For 7 crystals of space group P3m1, the band gaps below were computed with r2SCANh using the unnamed code. Each structure was first relaxed with PBEsol. Mean atomic mass comes from the formula, not from the calculations.

```
crystal      mean atomic mass (u)  band gap (eV)
AlGaPN                      35.42            0.0
AlGa3In2As6                 76.28            0.8
AlGa3In2P6                  54.30            1.9
MgCo3O4                     33.14            1.7
AlGa3In2Sb6                 99.70            0.4
InAlN2                      42.45            2.0
AlGa3In2N6                  45.82            1.5
```

Here band gap and mean atomic mass vary without a clear connection. At the extremes of band gap stand InAlN2 with 2.0 eV and AlGaPN with 0.0 eV.